Results for crystals of space group Pna2_1: minimum direct gaps

For this sheet I ran PBEsol calculations in Quantum ESPRESSO 7.5 on 8 crystals of space group Pna2_1. The table gives the resulting minimum direct gaps. Before these calculations, I relaxed the crystal structures with PBE. I obtained the mean atomic mass from the formula of each crystal, not from the calculations.

```
crystal	mean atomic mass (u)	minimum direct gap (eV)
MgSiAs2	50.56	1.4
InAlN2	42.45	1.4
ZnGeN2	41.51	1.6
MgGeN2	31.24	2.6
ZnSiN2	30.37	3.4
RbAlO2	36.11	3.6
BeSiN2	16.28	5.1
SiO2	20.03	5.6
```

In most cases, the crystal with the larger minimum direct gap has the lower mean atomic mass. Not every pair follows this. For RbAlO2 the minimum direct gap is 3.6 eV and for MgGeN2 it is 2.6 eV, so RbAlO2 has the larger minimum direct gap, yet the mean atomic mass of RbAlO2, 36.11 u, is higher than that of MgGeN2, 31.24 u. Averaged over the 4 crystals that contain silicon, the minimum direct gap is 3.9 eV. The remaining crystals average 2.3 eV.